Maximum atomic spin moments for a set of crystals that contain iron

For this exercise I calculated the maximum atomic spin moments of 9 crystals that contain iron with r2SCAN, running GPAW, and collected the results in the table below. For the structures themselves I relied on a prior relaxation with PBE. The mean atomic mass column is taken from the formula, not from the calculations.

| crystal | structure | max. spin moment of an atom (μB) | mean atomic mass (u) |
|---|---|---|---|
| FeF3 | R-3c | 4.20 | 28 |
| ScTiFe2O6 | R3 | 3.90 | 30 |
| FeSbO3 | R3c | 3.96 | 45 |
| Cs2NaFeF6 | Fm-3m | 4.23 | 46 |
| Fe3Ni | Cu3Au type | 2.90 | 57 |
| Fe2As | P4/nmm | 2.84 | 62 |
| Fe3Pd | Cu3Au type | 3.04 | 68 |
| CaFeCoSb2 | I-4m2 | 2.41 | 80 |
| Fe4Co2AgAu | Pmmm | 2.99 | 81 |

In most cases, the crystals whose maximum atomic spin moment is larger are those whose mean atomic mass is lower. Among the exceptions I count Cs2NaFeF6 and ScTiFe2O6. Here the crystal with the larger maximum atomic spin moment, Cs2NaFeF6 (4.23 μB against 3.90 μB), has the higher mean atomic mass (46 u against 30 u). The same happens with Fe3Pd and Fe3Ni. Although the maximum atomic spin moment of Fe3Pd is larger than that of Fe3Ni (3.04 μB and 2.90 μB), the mean atomic mass of Fe3Pd is higher: 68 u compared with 57 u. No crystal in the table has a maximum atomic spin moment above that of Cs2NaFeF6 (4.23 μB) or below that of CaFeCoSb2 (2.41 μB).